Table of mean nearest-neighbour distance and density, calculated with SevenNet-0+D3(BJ) in SevenNet, covering 9 crystals that contain oxygen. The mean atomic mass is not a calculated result but follows from the formula.

| crystal | mean nearest-neighbour distance (Å) | density (g/cm³) | mean atomic mass (u) |
|---|---|---|---|
| Ba2TaBiO6 (Fm-3m) | 2.24 | 7.826 | 76 |
| SrZr2SnO6 (Cmmm) | 2.21 | 5.696 | 48 |
| RbCuO (I4/mmm) | 2.16 | 4.259 | 55 |
| SrCaTi2O6 (P4/mmm) | 2.10 | 4.504 | 32 |
| BaSrTi2O6 (Cm) | 2.08 | 5.505 | 42 |
| BaTiO3 (R3m) | 2.07 | 5.900 | 47 |
| SrHfNb2O8 (Cm) | 1.97 | 5.810 | 48 |
| Zn4SiSnO8 (F-43m) | 1.89 | 5.857 | 38 |
| Ge2H2O3 (R-3) | 1.63 | 3.477 | 28 |

Of all entries, Ba2TaBiO6 shows the largest mean nearest-neighbour distance (2.24 Å) and Ge2H2O3 the smallest (1.63 Å). There is a general tendency here for a higher mean atomic mass to go with a larger mean nearest-neighbour distance. SrHfNb2O8 goes against this: its mean atomic mass is higher than that of SrCaTi2O6 (48 u against 32 u), yet its mean nearest-neighbour distance of 1.97 Å is smaller than the 2.10 Å of SrCaTi2O6.